Minimum optical phonon frequency, Fermi velocity and bulk modulus across crystals that contain nickel

The table below has 6 crystals that contain nickel in it. The columns are minimum optical phonon frequency, Fermi velocity and bulk modulus. None of it is measured. It all comes from vdW-DF-cx runs in SIESTA 5.4.2.

| crystal | structure | min. optical phonon at Γ (cm⁻¹) | mean Fermi velocity (×10⁵ m/s) | bulk modulus (GPa) |
|---|---|---|---|---|
| Zn2NiCu | Pmmm | 151.63 | 6.844 | 151 |
| Ni2AgSn | Heusler | 160.28 | 5.930 | 150 |
| NiSi2 | fluorite | 306.34 | 6.965 | 145 |
| Ni2PI | P-6m2 | 35.54 | 3.417 | 99 |
| Li2InNi | F-43m | 155.26 | 6.617 | 62 |
| TlNiSb2 | P-4m2 | 43.04 | 4.479 | 45 |

Now compare the Fermi velocity with the minimum optical phonon frequency. A higher Fermi velocity mostly comes with a higher minimum optical phonon frequency. Here's an exception. The Fermi velocity of Zn2NiCu, 6.844 ×10⁵ m/s, is higher than the 5.930 ×10⁵ m/s of Ni2AgSn. Even so, the minimum optical phonon frequency of Zn2NiCu is lower: 151.63 cm⁻¹, where Ni2AgSn has 160.28 cm⁻¹. Compare Zn2NiCu and NiSi2. The Fermi velocity is almost the same, 6.844 ×10⁵ m/s and 6.965 ×10⁵ m/s. The minimum optical phonon frequency isn't: 151.63 cm⁻¹ against 306.34 cm⁻¹.